**Work function and density of states near the Fermi level of films that contain carbon**

We calculated the work function and density of states near the Fermi level of 13 films that contain carbon with LDA, using VASP 6.6.1. The results are summarized in the table. All geometries had been relaxed with PBEsol prior to the calculations reported here.

```
crystal         crystal structure    film  work function (eV)  DOS within 0.2 eV of the Fermi level (states/eV per atom)
Si2GeC(11-20)                P3m1   5.1 Å               5.169                                                      0.442
SiGeC(11-20)                 P3m1   9.9 Å               4.647                                                      0.256
GeSn2C(100)                Pmn2_1   5.8 Å               4.622                                                      0.643
TaWC(11-20)                  P3m1   7.7 Å               4.256                                                      0.753
TaC(11-20)                WC type   6.0 Å               4.202                                                      0.495
ZrTiMo2C4(010)               C2/m   6.2 Å               4.156                                                      0.553
Si3Ge3PbC(010)                 Cm   7.7 Å               4.069                                                      0.283
TiTaCN(11-20)                 R3m   9.2 Å               3.946                                                      0.355
Nb2CN(10-10)                P-3m1  10.4 Å               3.816                                                      0.386
Ti2VCN2(010)                 Immm   8.3 Å               3.733                                                      0.394
Ti2C(11-20)                  R-3m   6.1 Å               3.366                                                      1.266
Ti3CN2(010)                  Immm   4.2 Å               3.318                                                      0.433
ZrTiC(11-20)                  R3m   8.0 Å               3.195                                                      0.955
```

Among these crystals, Ti2C(11-20) has the highest density of states near the Fermi level (1.266 states/eV per atom) and SiGeC(11-20) the lowest (0.256 states/eV per atom). The work function does not follow the density of states near the Fermi level in any clear way across this set. On average, the density of states near the Fermi level is 0.327 states/eV per atom for the 3 crystals that contain silicon, and 0.623 states/eV per atom for the rest.